This table lists 18 crystals that contain sulfur with their volume per atom and formation energy. All values were calculated with HSE06 in the unnamed code.

| crystal | volume per atom (Å³) | formation energy (eV/atom) |
|---|---|---|
| AgSbS (Pnma) | 27.47 | −0.157 |
| Cu3AsSe2S2 (Cmm2) | 19.94 | −0.241 |
| CdAg2PbTeS3 (Cm) | 27.53 | −0.286 |
| Li2SeC2SN2 (P1) | 22.21 | −0.339 |
| CdAg2SnTe3S (Cm) | 31.50 | −0.341 |
| CdCu2PbTeS3 (Cm) | 24.21 | −0.356 |
| In2SeS (P4/mmm) | 23.75 | −0.430 |
| GaAg2BS4 (I-4) | 18.88 | −0.487 |
| AlWSeS3 (Amm2) | 19.75 | −0.496 |
| AlGaAg2S4 (P3m1) | 18.68 | −0.656 |
| Cd4SeS3 (Pmm2) | 26.32 | −0.778 |
| AlAgSeS (I2_12_12_1) | 23.03 | −0.833 |
| MgPb2SeS2 (P-3m1) | 24.37 | −0.839 |
| SrAg2S2 (I4_1/amd) | 24.30 | −1.027 |
| Sc2BiSbS4 (C2) | 24.16 | −1.341 |
| Lu3Sb2S (P-3m1) | 25.19 | −1.446 |
| La2NiS4 (I4/mmm) | 21.63 | −1.910 |
| Sc2TeS2 (Immm) | 25.10 | −1.917 |

Knowing the volume per atom of a crystal here says little about its formation energy. With volume per atom values of 23.75 Å³ and 24.16 Å³, In2SeS and Sc2BiSbS4 are almost alike in this respect. Their formation energy, however, differs clearly, at −0.430 eV/atom and −1.341 eV/atom.